**Summary of calculated Debye temperature, formation energy and minimum optical phonon frequency in crystals of space group Pmm2**

We calculated the Debye temperature, formation energy and minimum optical phonon frequency of 10 crystals of space group Pmm2 with PET-OMat-S, using UPET, and collect the results here. The column with the mean atomic mass needs no calculation, since it follows from the formula.

<table>
<tr><th>crystal</th><th>elastic Debye temperature (K)</th><th>mean atomic mass (u)</th><th>formation energy (eV/atom)</th><th>min. optical phonon at Γ (cm⁻¹)</th></tr>
<tr><td>AlGaInAs3</td><td>294</td><td>72.72</td><td>-0.332</td><td>41</td></tr>
<tr><td>VCrN2</td><td>999</td><td>32.74</td><td>-0.943</td><td>277</td></tr>
<tr><td>ZnFeNiAu</td><td>265</td><td>94.22</td><td>0.048</td><td>80</td></tr>
<tr><td>Nb3Al3Ru2</td><td>392</td><td>70.23</td><td>-0.327</td><td>43</td></tr>
<tr><td>HfNbW2Si4</td><td>330</td><td>93.93</td><td>-0.211</td><td>44</td></tr>
<tr><td>Al4Ni2IrRu</td><td>411</td><td>64.83</td><td>-0.744</td><td>101</td></tr>
<tr><td>AlNi2Cu</td><td>434</td><td>51.98</td><td>-0.267</td><td>136</td></tr>
<tr><td>Ga3InSbAs3</td><td>265</td><td>83.81</td><td>-0.233</td><td>45</td></tr>
<tr><td>AlGaInSb3</td><td>224</td><td>96.13</td><td>-0.121</td><td>33</td></tr>
<tr><td>Ga5InP6</td><td>387</td><td>54.11</td><td>-0.379</td><td>59</td></tr>
</table>

The mean atomic mass and the Debye temperature tend to move in opposite directions, so a higher mean atomic mass usually comes with a lower Debye temperature. One exception is Nb3Al3Ru2, with a mean atomic mass of 70.23 u and a Debye temperature of 392 K, compared with Ga5InP6, with a mean atomic mass of 54.11 u and a Debye temperature of 387 K. Its mean atomic mass is higher, but its Debye temperature is higher. The Debye temperature is highest for VCrN2, with 999 K, and lowest for AlGaInSb3, with 224 K. These calculations do not settle whether each crystal can be made. A few of them have so far been described only on paper.